Films that contain germanium: work function, mean nearest-neighbour distance and density of states near the Fermi level

Listed below are the work function, mean nearest-neighbour distance and density of states near the Fermi level of 12 films that contain germanium. The numbers come from calculations with PBEsol as the method and CP2K as the code.

```
crystal          crystal structure                     film  work function (eV)  mean nearest-neighbour distance (Å)  DOS within 0.2 eV of the Fermi level (states/eV per atom)
CdGeTe2(100)                     –  12 Å, Cd at the surface                 4.7                               2.9066                                                        0.4
YGe(010)                      Cmcm                   21.5 Å                 2.6                               2.8345                                                        0.5
TiGe2(001)                    Fddd                    4.4 Å                 4.1                               2.6013                                                        0.7
Ir3Ge2Pb(001)                    –   9 Å, Pb at the surface                 4.2                               2.5099                                                        0.6
PtGe2(010)                    Pnnm                    9.3 Å                 4.5                               2.5002                                                        0.6
PdGe(001)                     Pnma                    6.3 Å                 4.1                               2.4936                                                        0.5
NiPdSiGe(110)                 Pmm2                    7.0 Å                 4.7                               2.4238                                                        0.4
NiPdGe2(100)                Pmn2_1                    7.0 Å                 4.6                               2.3880                                                        0.5
NiGe(100)                     Pnma                   10.6 Å                 4.4                               2.3659                                                        0.4
Si3Ge4Sn2C(010)               Imm2                    7.9 Å                 4.5                               2.3437                                                        0.4
Cu2GeSe2S(010)                Imm2                   11.5 Å                 5.0                               2.2847                                                        0.2
GeC3N4(010)                      –  11 Å, Ge at the surface                 4.7                               1.5004                                                        0.2
```

The density of states near the Fermi level and the work function move mostly in opposite directions: a higher density of states near the Fermi level usually goes with a smaller work function. Compare NiPdGe2(100) with NiGe(100): although NiPdGe2(100) has the higher density of states near the Fermi level, 0.5 states/eV per atom as opposed to 0.4 states/eV per atom, its work function (4.6 eV) is larger than that of NiGe(100) (4.4 eV). Likewise, the density of states near the Fermi level of Ir3Ge2Pb(001) is higher than that of YGe(010), with 0.6 states/eV per atom against 0.5 states/eV per atom, while the work function of Ir3Ge2Pb(001) is larger, at 4.2 eV against 2.6 eV. No crystal here exceeds Cu2GeSe2S(010) in work function, which reaches 5.0 eV, and none falls below YGe(010), which comes to 2.6 eV.